### Maximum zone-centre phonon frequency without LO shift and minimum optical phonon frequency in a set of crystals that contain calcium

The following table holds calculated values. It gives the maximum zone-centre phonon frequency without LO shift and minimum optical phonon frequency for 7 crystals that contain calcium. The calculations used PET-MAD-S 1.6 in UPET 0.3.1.

| crystal | structure | max. phonon at Γ, no LO shift (cm⁻¹) | min. optical phonon at Γ (cm⁻¹) |
|---|---|---|---|
| CaHgH3 | R3c | 1150 | −369.2 |
| Ca2Si3Pb3 | P-4m2 | 212 | −143.2 |
| CaPt | P2_13 | 228 | −26.0 |
| CaLiF3 | cubic perovskite | 593 | 30.8 |
| CaZn2As2 | P-3m1 | 211 | 71.0 |
| BaCaCu2Si2 | Pmm2 | 328 | 91.8 |
| CaAl2 | cubic Laves | 328 | 183.6 |

Among these crystals, the minimum optical phonon frequency is highest for CaAl2 (183.6 cm⁻¹). It is lowest for CaHgH3 (−369.2 cm⁻¹). The minimum optical phonon frequency does not follow the maximum zone-centre phonon frequency without LO shift in any clear way here. In the table, a negative phonon frequency stands for an imaginary frequency. An imaginary frequency means that the structure is not stable in this form.